Table of shear modulus and minimum optical phonon frequency for crystals of space group P-42m

The table below lists the shear modulus and minimum optical phonon frequency of 12 crystals of space group P-42m, all of which I calculated with PBE in the unnamed plane-wave code.

```
crystal    shear modulus (GPa)  min. optical phonon at Γ (cm⁻¹)
GeSnC6                   166.2                           205.45
ScAlGa2N4                 74.7                           180.08
Y2ScAlN4                  37.8                           135.22
ScAlIn2N4                 58.2                           117.12
Si14GeC                   66.3                           104.23
Si14GeSn                  57.0                            85.68
Si14GePb                  54.1                            66.28
Ga2HgS4                   22.0                            46.62
In2HgS4                   16.5                            42.10
Sc2HgS4                   10.3                            41.49
Li6WGeS8                   4.4                            18.02
Li6WSnS8                   4.4                            17.69
```

When I compared the minimum optical phonon frequency with the shear modulus, a higher minimum optical phonon frequency was most of the time linked to a higher shear modulus. For Y2ScAlN4 and Si14GeC, the relation is reversed. The minimum optical phonon frequency of Y2ScAlN4 is higher (135.22 cm⁻¹ against 104.23 cm⁻¹), but its shear modulus is lower (37.8 GPa against 66.3 GPa). The minimum optical phonon frequency ranges from 17.69 cm⁻¹ for Li6WSnS8 to 205.45 cm⁻¹ for GeSnC6.